**A table of computed gap between filled and empty levels and maximum atomic spin moment for point defects in crystals that contain nitrogen**

We report the gap between filled and empty levels and maximum atomic spin moment of 14 point defects in crystals that contain nitrogen. All values were computed with LDA in CP2K. We used structures relaxed previously with r2SCAN.

```
crystal     crystal structure                                               defect  gap between filled and empty levels (eV)  max. spin moment of an atom (μB)
AlIn5N6                  P3m1           In vacancy (site 4 of 5), cell of 35 atoms                                      0.00                              0.82
ScAl2GaN4                  Pm                           Zn-doped, cell of 32 atoms                                      0.00                              0.22
SiGe2Sn3N8                 Pm           Sn vacancy (site 1 of 3), cell of 27 atoms                                      0.00                              0.91
Al2Ga2InN5                R3m  N vacancy (next to 3 Ga and 1 In), cell of 29 atoms                                      0.00                              0.20
GaInN2                     Cm           Ga vacancy (site 2 of 3), cell of 35 atoms                                      0.00                              0.73
AlN                  wurtzite                         Al vacancy, cell of 35 atoms                                      0.35                              0.67
AlGaInN3                 P3m1                         Al vacancy, cell of 23 atoms                                      0.00                              0.79
ZnSiN2                 Pna2_1                           In-doped, cell of 32 atoms                                      0.00                              0.16
Zr3Sn3N8                 R-3m           Zr vacancy (6-fold site), cell of 27 atoms                                      0.00                              0.56
Ga5In3N8                 P3m1           Ga vacancy (site 1 of 5), cell of 47 atoms                                      0.00                              0.71
AlIn3N4                 P-43m                           Fe-doped, cell of 32 atoms                                      0.00                              3.82
CuCSN                     R3m                           Al-doped, cell of 52 atoms                                      0.11                              0.60
Si2SnN4                    Pm                           Cr-doped, cell of 28 atoms                                      0.11                              1.88
AlGaPN                 Pmn2_1                                               25% Mn                                      0.00                              3.71
```

At 3.82 μB, Fe-doped AlIn3N4 shows the largest maximum atomic spin moment of the set. In-doped ZnSiN2 shows the smallest, with 0.16 μB. Knowing the maximum atomic spin moment of a crystal here does not indicate its gap between filled and empty levels in any clear way.